We calculated the minimum direct gaps of 9 crystals that contain aluminium. The method was HSE03, and the program was the unnamed code. The results are in the table. The crystal structures had been relaxed with PBEsol before these calculations. No calculation was needed for the mean atomic mass. The formula fixed it.

```
crystal       structure  mean atomic mass (u)  minimum direct gap (eV)
AlN            wurtzite                 20.49                     5.31
Sc4AlN5            I4/m                 27.68                     2.06
Sc3AlGaN5            Cm                 30.16                     2.36
Sc4Al2GaInN8       P2/m                 33.15                     1.82
La2ScAlO6        P4/mmm                 44.58                     4.12
AlBiO3              R-3                 56.79                     4.33
AlGa2As3           P3m1                 65.20                     1.53
AlIn4As2P3          R3m                 72.90                     1.05
AlIn2As3           P3m1                 80.23                     0.89
```

A higher mean atomic mass generally went with a smaller minimum direct gap. This was a tendency, not a strict rule. Compare AlBiO3 with Sc4AlN5. The mean atomic mass of AlBiO3 was 56.79 u, that of Sc4AlN5 was 27.68 u. The minimum direct gap came to 4.33 eV and 2.06 eV. So the minimum direct gap of AlBiO3 was larger, against the tendency.

The largest minimum direct gap belonged to AlN. It came to 5.31 eV. The smallest belonged to AlIn2As3, at 0.89 eV. The 3 crystals that contain arsenic had a mean minimum direct gap of 1.16 eV. The others averaged 3.33 eV.